All of the numbers in the following table come from calculations with PET-OMat-S, run in UPET. They give the elastic constant C12, minimum optical phonon frequency, density and elastic constant C13 of 13 crystals of space group P4_2/mnm.

| crystal | C12 (GPa) | min. optical phonon at Γ (cm⁻¹) | density (g/cm³) | C13 (GPa) |
|---|---|---|---|---|
| HfNb2O6 | 199 | -39.5 | 6.8 | 138.3 |
| ZrO2 | 175 | 76.6 | 5.2 | 137.5 |
| TiO2 | 172 | -118.7 | 4.1 | 151.6 |
| Ta2PdO6 | 163 | 48.9 | 8.4 | 143.3 |
| Ta2PtO6 | 155 | 54.8 | 9.6 | 151.5 |
| CaTa2O6 | 154 | 41.2 | 7.1 | 105.6 |
| Ta2ZnO6 | 145 | 29.6 | 8.1 | 135.9 |
| V2Al | 106 | 73.9 | 5.1 | 98.9 |
| ZnO | 94 | 55.0 | 5.2 | 102.7 |
| MgO | 90 | 101.3 | 2.6 | 87.6 |
| Tl3Ru | 54 | 23.7 | 11.8 | 50.6 |
| In3Fe | 51 | 43.7 | 7.8 | 60.0 |
| Li2CrF6 | 44 | 67.7 | 3.1 | 27.3 |

The elastic constant C13 and the elastic constant C12 generally go up together here: where the elastic constant C13 is higher, the elastic constant C12 is usually higher too. The comparison of Ta2PtO6 with ZrO2 goes against the trend. Although Ta2PtO6 has the higher elastic constant C13 of the two, 151.5 GPa rather than 137.5 GPa, its elastic constant C12 is lower: 155 GPa against 175 GPa. Of all the crystals listed, TiO2 has the highest elastic constant C13 (151.6 GPa) and Li2CrF6 the lowest (27.3 GPa). Averaged over the 9 crystals that contain oxygen, the elastic constant C13 is 128.2 GPa. For all the other crystals, the average is 59.2 GPa.

Here is a point that often confuses beginners. When a table of phonon frequencies shows a negative number, it is reporting an imaginary frequency, and an imaginary frequency means that the structure is not stable in the form shown.